# Distance to the site's neighbours and change in volume per atom in a set of point defects in crystals that contain nitrogen

The table below lists the distance to the site's neighbours and change in volume per atom of 12 point defects in crystals that contain nitrogen, all calculated with r2SCAN+SOC in the unnamed code.

```
crystal  crystal structure                                                               defect  mean distance to neighbours (Å)  change in volume (%)
TaMoN               P4/nmm                                                               25% As                            2.842                 23.06
TaN                WC type  W-doped, −2.4% biaxial strain in the (0001) plane, cell of 36 atoms                            2.181                 -0.17
ZrN              rock salt                                           Nb-doped, cell of 32 atoms                            2.305                 -0.69
Al4PN3                P3m1                                           Ge-doped, cell of 32 atoms                            2.364                 -0.08
HfN              rock salt                                           Mg-doped, cell of 54 atoms                            2.232                 -0.35
W4MoN5                Amm2                                                             12.5% Zr                            2.233                  1.71
BN                wurtzite                                           Ga-doped, cell of 72 atoms                            1.791                  2.31
Ca2AuN                Cmcm                                                             12.5% Ti                            1.862                 -3.42
YAl2N3              P2_1/m                                            O-doped, cell of 24 atoms                            2.277                 -1.20
WN                 WC type                                           Ag-doped, cell of 36 atoms                            2.359                  1.44
Ta3N5                 Cmcm                                                             16.7% Sn                            2.174                  2.17
NbN                WC type                                           Pt-doped, cell of 36 atoms                            2.408                  0.47
```

The change in volume per atom does not follow the distance to the site's neighbours in any obvious direction for this set. The distance to the site's neighbours spans from 1.791 Å for Ga-doped BN to 2.842 Å for TaMoN with 25% As.